Calculated change in volume per atom, density of states near the Fermi level, distance to the site's neighbours and substitution energy for manganese-doped crystals

Below are the change in volume per atom, density of states near the Fermi level, distance to the site's neighbours and substitution energy of 12 manganese-doped crystals. None of these values is measured: each was calculated with r2SCAN, using the unnamed plane-wave code.

| crystal | crystal structure | defect | change in volume (%) | DOS within 0.4 eV of the Fermi level (states/eV per atom) | mean distance to neighbours (Å) | substitution energy (eV) |
|---|---|---|---|---|---|---|
| TiC | rock salt | Mn-doped, cell of 32 atoms | -0.8 | 0.1 | 2.13 | 2.6 |
| Ti2O3 | R-3c | Mn-doped, cell of 40 atoms | 0.3 | 0.4 | 2.13 | 1.9 |
| ThNi | Pnma | Mn-doped, cell of 32 atoms | -0.3 | 0.8 | 2.90 | 1.6 |
| Ta2Ni | I4/mcm | Mn-doped, cell of 24 atoms | 0.1 | 0.9 | 2.58 | 1.1 |
| AlFeCo2 | Heusler | Mn-doped, cell of 32 atoms | 1.5 | 0.3 | 2.52 | 0.6 |
| TiAlCu2 | Heusler | Mn-doped, cell of 32 atoms | -0.2 | 0.4 | 2.58 | 0.6 |
| Co3Mo | P6_3/mmc | Mn-doped, cell of 24 atoms | -0.7 | 0.9 | 2.53 | 0.2 |
| Cr23C6 | Fm-3m | Mn-doped, cell of 29 atoms | -0.4 | 0.8 | 2.05 | 0.1 |
| V3Si | Pm-3n | Mn-doped, cell of 32 atoms | -1.0 | 1.1 | 2.69 | 0.0 |
| FeGe2 | I4/mcm | Mn-doped, cell of 24 atoms | 0.7 | 0.4 | 2.55 | -0.2 |
| CoSi | CsCl type | Mn-doped, cell of 32 atoms | -0.5 | 0.3 | 2.37 | -0.2 |
| NbMoN2 | P-6m2 | Mn-doped, cell of 36 atoms | 0.0 | 0.4 | 2.24 | -1.8 |

- For this set of crystals, the density of states near the Fermi level neither rises nor falls consistently with the substitution energy.
- The mean substitution energy is 1.7 eV among the 3 crystals that contain titanium and 0.2 eV among the remainder.
- Mn-doped TiC has the highest substitution energy in the table, at 2.6 eV, whereas the lowest substitution energy belongs to Mn-doped NbMoN2, at -1.8 eV.

Each defect is neutral, and its energy is calculated with the pure elements as the source or sink of atoms.